Table of calculated volume per atom and density: crystals that contain niobium

Below are 17 crystals that contain niobium, each with its volume per atom and density as calculated with PET-OMat-S in UPET.

\begin{tabular}{lrrr}
\hline
crystal & structure & volume per atom (Å³) & density (g/cm³) \\
\hline
TaNb & P4/nmm & 18.27 & 12.443 \\
Nb8N5 & Cmmm & 12.97 & 8.010 \\
TiNbAlC & P-3m1 & 14.43 & 5.173 \\
TaNbVCN2 & Amm2 & 10.98 & 9.199 \\
Sr2HfNbO6 & P4/mmm & 13.95 & 6.459 \\
Hf3Nb3Al6C10 & P-3m1 & 11.70 & 7.070 \\
TaNbO5 & Pmn2\_1 & 14.40 & 5.828 \\
Nb4Ni3P8 & P-4m2 & 14.12 & 6.236 \\
K3TaNb2O9 & P4/mmm & 13.24 & 5.250 \\
NbVN2 & P-6m2 & 9.80 & 7.283 \\
NbFe & CsCl type & 14.54 & 8.496 \\
TaNb2N3 & P2\_1/m & 10.97 & 10.312 \\
TiTaNbN3 & P-6 & 11.22 & 8.969 \\
LiNbN2 & R-3m & 10.65 & 4.984 \\
Nb2CrWN4 & Pmm2 & 10.22 & 9.704 \\
TaNbMo2O8 & P-1 & 11.39 & 7.212 \\
NbGaO4 & C2/m & 13.04 & 4.810 \\
\hline
\end{tabular}

Sorting by volume per atom leaves the density without a recognizable pattern. Dividing the mean atomic mass (u) by the volume per atom (Å³) gives the density in u/Å³, and a factor of 1.6605 converts it to g/cm³. A close match in volume per atom (14.43 Å³ for TiNbAlC, 14.54 Å³ for NbFe) comes with a clear difference in density (5.173 g/cm³ for TiNbAlC, 8.496 g/cm³ for NbFe).